We calculated the density of states near the Fermi level, density and minimum optical phonon frequency of 11 crystals of space group I4/mmm with LDA in CP2K 2026.2. The results are collected in the table.

```
crystal   DOS within 0.2 eV of the Fermi level (states/eV per atom)  density (g/cm³)  min. optical phonon at Γ (cm⁻¹)
Cr2Tl                                                         0.914             11.9                              123
LaNi2Ge2                                                      0.767              8.1                               36
LaCd4                                                         0.727              8.1                               48
Ti2Ag                                                         0.709              7.0                              133
VCo2Si2                                                       0.686              6.4                              135
ZrCo2Si2                                                      0.502              6.9                              177
Al3In                                                         0.440              4.5                              119
TiAl3                                                         0.412              3.6                              203
Sc2BC2                                                        0.360              3.7                              216
MnSi2                                                         0.306              5.5                              282
YC2                                                           0.245              4.8                              355
```

Crystals with a higher density of states near the Fermi level mostly have a lower minimum optical phonon frequency. The tendency fails for Cr2Tl and LaCd4. Although Cr2Tl has the higher density of states near the Fermi level, 0.914 states/eV per atom against 0.727 states/eV per atom, its minimum optical phonon frequency of 123 cm⁻¹ is higher than the 48 cm⁻¹ of LaCd4. In this set, YC2 has the lowest density of states near the Fermi level, 0.245 states/eV per atom, and Cr2Tl the highest, 0.914 states/eV per atom. With LDA, calculated volumes are usually a little too small, so the densities come out slightly high.